Below are 11 crystals that contain sulfur with their band gaps. The values were calculated with r2SCAN, using VASP. Structure relaxation was done earlier, with PBE. For completeness: the mean atomic mass is derived from the formula alone.

```
crystal       structure  mean atomic mass (u)  band gap (eV)
Hg5Se2S3            R3m                   126          0.000
Pb4SeS3            R-3m                   125          0.748
Eu2TeS           P4/mmm                   116          0.000
Ga2TeS           P4/mmm                    75          0.000
Zn2Cd2TeS3         Pmm2                    72          0.814
Zn5TeSe2S2        I-4m2                    68          1.528
ZrHfSi2S2          Imma                    65          0.000
Mg3HgSe2S2         Pmm2                    62          1.716
Mg3Cd2TeS4          R3m                    55          0.792
Mg2Zn2TeS3         Pmm2                    50          1.521
ZnS         zinc blende                    49          2.569
```

Of the crystals, 4 contain zinc. Their mean band gap is 1.608 eV, that of the others 0.465 eV. As a tendency, a higher mean atomic mass goes with a smaller band gap. Zn5TeSe2S2 and Mg3Cd2TeS4 go against this. The mean atomic mass of Zn5TeSe2S2 is higher (68 u against 55 u), but its band gap is larger (1.528 eV against 0.792 eV).